Summary of defect formation energy, gap between filled and empty levels and maximum shift of a host atom for point defects in crystals that contain tellurium

For 8 point defects in crystals that contain tellurium, the defect formation energy, gap between filled and empty levels and maximum shift of a host atom were calculated with PBE, using VASP, and are summarised in the table.

| crystal | crystal structure | defect | defect formation energy (eV) | gap between filled and empty levels (eV) | max. shift of a host atom (Å) |
|---|---|---|---|---|---|
| HgZnTe2 | P3m1 | O interstitial, cell of 37 atoms | −0.63 | 0.000 | 0.493 |
| Te | P3_121 | H interstitial, cell of 28 atoms | 0.93 | 0.000 | 0.477 |
| AgBiTeSe | R3m | Te-on-Ag antisite, cell of 28 atoms | 1.26 | 0.000 | 0.245 |
| SnTe | rock salt | Cu interstitial, cell of 33 atoms | 1.09 | 0.000 | 0.200 |
| Ge4SnTe4S | R3m | Ge vacancy (site 1 of 4), cell of 29 atoms | 0.70 | 0.000 | 0.165 |
| SnPb3TeSe2S | Pmmm | Pb-on-S antisite, cell of 32 atoms | 2.69 | 0.000 | 0.151 |
| NaBiTeSe | R3m | Bi-on-Te antisite, cell of 28 atoms | 1.70 | 0.000 | 0.151 |
| SrTe | rock salt | Te vacancy, cell of 31 atoms | 4.07 | 0.209 | 0.047 |

Crystals with a larger maximum shift of a host atom tend to have a lower defect formation energy, though not without exceptions. One departure from this is found for the Te-on-Ag antisite in AgBiTeSe compared with the Ge vacancy in Ge4SnTe4S. The maximum shift of a host atom is larger for the Te-on-Ag antisite in AgBiTeSe (0.245 Å against 0.165 Å), but the defect formation energy is higher (1.26 eV against 0.70 eV). Values of the maximum shift of a host atom range from 0.047 Å for the Te vacancy in SrTe to 0.493 Å for the O interstitial in HgZnTe2.